**Band gaps in a set of crystals that contain oxygen**

Below are the band gaps of 10 crystals that contain oxygen. We calculated them with vdW-DF-cx, using VASP 6.6.1. The geometries come from an earlier relaxation with rVV10. One column is different: the mean atomic mass is taken from the formula, not from the calculations.

| crystal | structure | band gap (eV) | mean atomic mass (u) |
|---|---|---|---|
| CuGeO2 | P4/nmm | 0.0 | 42.04 |
| MgWGe2O5 | P3m1 | 0.0 | 48.16 |
| ZnHgSn2O4 | P4/nmm | 0.0 | 70.92 |
| ZnGeO2 | P4/nmm | 0.0 | 42.50 |
| MgSiGe2O5 | P3m1 | 0.2 | 30.85 |
| PdPtSe4O10 | P-1 | 0.6 | 48.59 |
| MgHfGe2O5 | P3m1 | 0.8 | 47.56 |
| GeSnO2 | P4/nmm | 1.0 | 55.83 |
| MgGeO2 | P4/nmm | 1.1 | 32.23 |
| ZnWO4 | C2/c | 3.1 | 52.20 |

The band gap says little about the mean atomic mass here. The two do not follow each other in any clear way.